This entry records lattice parameters a of 8 crystals with the rock-salt structure. The values were calculated with PBE+U, using GPAW 26.7.0. The mean atomic mass was not calculated but followed from the formula.

\begin{tabular}{lrr}
\hline
crystal & mean atomic mass (u) & a (Å) \\
\hline
CaO & 28 & 4.8387 \\
CdO & 64 & 4.7616 \\
MnO & 35 & 4.5321 \\
FeO & 36 & 4.3312 \\
ZnO & 41 & 4.3259 \\
CoO & 37 & 4.2713 \\
MgO & 20 & 4.2534 \\
NiO & 37 & 4.2489 \\
\hline
\end{tabular}

Across these crystals, the lattice parameter a showed no clear dependence on the mean atomic mass.